We calculate minimum direct gap and mean nearest-neighbour distance for 19 crystals that contain silicon with PBE+D3, running SIESTA 5.4.2, and list the results below.

| crystal | structure | minimum direct gap (eV) | mean nearest-neighbour distance (Å) |
|---|---|---|---|
| Cu2HgSiSe4 | I-4 | 0.191 | 2.407 |
| SiS2 | Ibam | 2.880 | 2.165 |
| SiS2 | P2_1/c | 3.029 | 2.160 |
| SiC | zinc blende | 4.536 | 1.900 |
| SiC | R3m | 2.939 | 1.897 |
| Mg2SiO4 | Pbam | 4.417 | 1.884 |
| Mg2SiGeN4 | Pc | 3.515 | 1.859 |
| ZnSiN2 | Pna2_1 | 3.859 | 1.823 |
| Si3N4 | Fd-3m | 3.310 | 1.817 |
| Mg2SiO4 | spinel | 4.674 | 1.799 |
| MgSiN2 | R3m | 1.477 | 1.794 |
| ZnSiN2 | R3m | 0.740 | 1.789 |
| Mg2SiO4 | P-3m1 | 4.597 | 1.788 |
| Mg2SiO4 | Pnma | 4.638 | 1.777 |
| Si3N4 | P6_3/m | 4.302 | 1.745 |
| Si2GeO6 | C222 | 4.364 | 1.648 |
| SiO2 | C2 | 6.286 | 1.639 |
| SiO2 | P3_221 | 6.064 | 1.634 |
| SiO2 | P6_222 | 5.745 | 1.626 |

The table shows the minimum direct gap mostly running against the mean nearest-neighbour distance: larger mean nearest-neighbour distance, smaller minimum direct gap. Not every pair follows the pattern. For SiC (zinc blende) and ZnSiN2 (R3m), the mean nearest-neighbour distances are 1.900 Å and 1.789 Å, so SiC (zinc blende) has the larger mean nearest-neighbour distance, yet the minimum direct gaps are 4.536 eV and 0.740 eV, and the minimum direct gap of SiC (zinc blende) is the larger one. We split the table: 8 crystals contain oxygen and average 5.098 eV for the minimum direct gap, the remaining ones 2.798 eV.